### Results for chlorine vacancies in crystals that contain chlorine: maximum atomic spin moment, maximum gap near the Fermi level and outward shift of the neighbours

Listed below are 6 chlorine vacancies in crystals that contain chlorine together with their maximum atomic spin moment, maximum gap near the Fermi level and outward shift of the neighbours. Each value comes from a calculation with PBE+D3(BJ) in VASP.

\begin{tabular}{lrrrrr}
\hline
crystal & crystal structure & defect & max. spin moment of an atom (μB) & max. gap near the Fermi level (eV) & mean outward shift of neighbours (Å) \\
\hline
ZrCl4 & P2/c & Cl vacancy (2-fold site), cell of 29 atoms & 0.358 & 2.8 & 0.32 \\
HfNCl & Pmmn & Cl vacancy, cell of 23 atoms & 0.159 & 1.5 & 0.02 \\
AlCl3 & C2/m & Cl vacancy (site 1 of 2), −1.5\% biaxial strain in the (001) plane, cell of 31 atoms & 0.091 & 2.5 & -0.04 \\
HfCl4 & P2/c & Cl vacancy (2-fold site), cell of 29 atoms & 0.299 & 2.5 & -0.04 \\
Mg2BrCl3 & P3m1 & Cl vacancy (site 2 of 3), cell of 23 atoms & 0.034 & 2.1 & -0.05 \\
MgCl2 & R-3m & Cl vacancy, cell of 35 atoms & 0.034 & 3.3 & -0.05 \\
\hline
\end{tabular}

In most cases, a larger maximum atomic spin moment goes together with a larger outward shift of the neighbours. Comparing the Cl vacancy in HfCl4 with the Cl vacancy in HfNCl shows an exception. The maximum atomic spin moment of the Cl vacancy in HfCl4 is larger (0.299 μB against 0.159 μB), while its outward shift of the neighbours is smaller (-0.04 Å against 0.02 Å).